### Minimum direct gaps for a set of crystals that contain selenium

This section reports minimum direct gaps of 14 crystals that contain selenium, computed with PBE in GPAW. The crystal structures had been relaxed with PBEsol before these calculations. The mean atomic mass is not a calculated quantity. It follows directly from the chemical formula.

```
crystal     structure  mean atomic mass (u)  minimum direct gap (eV)
Mg2SeS          P-4m2                  39.9                    2.864
SiSe2           I-42d                  62.0                    2.646
Mg5Cd3Se8        P222                  68.2                    1.791
ZnGa2Se4          I-4                  74.4                    1.575
Zn4TeSe2S        Pmm2                  72.4                    1.137
MgZnCd2Se4       P3m1                  78.8                    1.050
GaAgSeS            Cc                  72.2                    0.688
Li2TaNbSe6         R3                  76.2                    0.669
Cd3Te2Se        I-4m2                 111.9                    0.589
MgHgSe2            Pm                  95.7                    0.588
ZrSe2        P4_2/nmc                  83.1                    0.457
Cd3SeS2          C2/m                  80.1                    0.279
ZrHf3Se8        P-4m2                 104.9                    0.180
Ge2TeSe          R-3m                  88.0                    0.154
```

The minimum direct gap ranges from 0.154 eV for Ge2TeSe to 2.864 eV for Mg2SeS. There is a tendency for the minimum direct gap to be smaller in crystals whose mean atomic mass is higher, with some exceptions. A counterexample is Cd3Te2Se against Cd3SeS2: its mean atomic mass is higher (111.9 u against 80.1 u), but its minimum direct gap of 0.589 eV is larger than the 0.279 eV of Cd3SeS2.